The table below gives mean nearest-neighbour distance and density for 11 crystals that contain tin, calculated with WC using SIESTA. Unlike the other columns, the mean atomic mass does not come from the calculations but from the formula of each crystal.

```
crystal     structure  mean nearest-neighbour distance (Å)  density (g/cm³)  mean atomic mass (u)
SnO2         P4_2/nmc                                2.072              7.2                  50.2
SiGe6Sn           R3m                                2.479              4.9                  72.8
ZnAg2SnS4         I-4                                2.400              4.8                  66.0
Li2AgSn         F-43m                                2.818              5.8                  60.1
SnPb3            C2/m                                3.391             10.4                 185.1
SnSe2            Fdd2                                2.586              5.0                  92.2
SnPbTe2        P4/mmm                                3.200              7.4                 145.3
Ag3Pd3Sn2         R3m                                2.770             10.8                 110.0
SnS         rock salt                                2.890              5.2                  75.4
NiAuPdSn         P3m1                                2.514             11.2                 120.2
GeSn4Te3S2       I4mm                                2.882              5.9                  99.4
```

Across the table, a higher mean atomic mass tends to go with a larger mean nearest-neighbour distance. NiAuPdSn and SnS are an example where the tendency fails: the mean atomic mass of NiAuPdSn is higher (120.2 u against 75.4 u), and still its mean nearest-neighbour distance, 2.514 Å, is smaller than the 2.890 Å found for SnS. The largest mean nearest-neighbour distance here is that of SnPb3, 3.391 Å, and the smallest is that of SnO2, 2.072 Å.